For this exercise we take 11 crystals of space group R-3m that contain indium and tabulate their band gap and elastic constant C11, values that were calculated with PBEsol using VASP. The mean atomic mass in the table is not a result of the calculations but follows directly from the formula.

```
crystal	band gap (eV)	mean atomic mass (u)	C11 (GPa)
Zn2GaIn3O8	1.371	48.07	246.9
ScInCu2O4	0.745	43.86	196.4
AlInCu2O4	0.676	41.61	199.3
GaInCu2O4	0.462	46.95	187.3
ScInS2	0.229	55.97	99.8
In	0.000	114.82	43.0
GaInAs2	0.000	83.60	106.5
NaInTe2	0.000	98.25	63.0
InAgSe2	0.000	95.16	112.9
LiIn3O2	0.000	63.90	59.6
InCu3O2	0.000	56.24	75.9
```

The band gap and the elastic constant C11 tend to rise together: where the band gap is larger, the elastic constant C11 is usually higher too. ScInS2 and InAgSe2 go against this tendency. ScInS2 has the larger band gap (0.229 eV against 0.000 eV), yet its elastic constant C11 is lower: 99.8 GPa against 112.9 GPa. The elastic constant C11 is highest for Zn2GaIn3O8, at 246.9 GPa, and lowest for In, at 43.0 GPa.